Estimated Vickers hardness, bulk modulus and formation energy computed for crystals of space group P6_3mc that contain carbon

For 7 crystals of space group P6_3mc that contain carbon, the table reports the estimated Vickers hardness, bulk modulus and formation energy, computed at the PET-OMat-S level in UPET 0.3.1.

| crystal | estimated Vickers hardness (GPa) | bulk modulus (GPa) | formation energy (eV/atom) |
|---|---|---|---|
| SiC | 28.0 | 213 | −0.26 |
| Si2GeC3 | 25.1 | 195 | −0.04 |
| Si2SnC3 | 19.1 | 169 | 0.23 |
| Si3GeC2 | 8.8 | 136 | 0.18 |
| SnC | 13.6 | 120 | 0.74 |
| GeSn3C2 | 5.3 | 74 | 0.72 |
| GeSn2C | 4.4 | 62 | 0.64 |

SiC shows the highest bulk modulus in the set, 213 GPa, while GeSn2C shows the lowest, 62 GPa. Crystals with a higher bulk modulus tend to have a higher estimated Vickers hardness as well, although the relation is not strict. The tendency does not hold for Si3GeC2 and SnC. Although the bulk modulus of Si3GeC2 is higher (136 GPa compared with 120 GPa), its estimated Vickers hardness, 8.8 GPa, is lower than that of SnC, 13.6 GPa. Averaged over the 4 crystals that contain silicon, the bulk modulus is 178 GPa, while the remaining crystals average 85 GPa.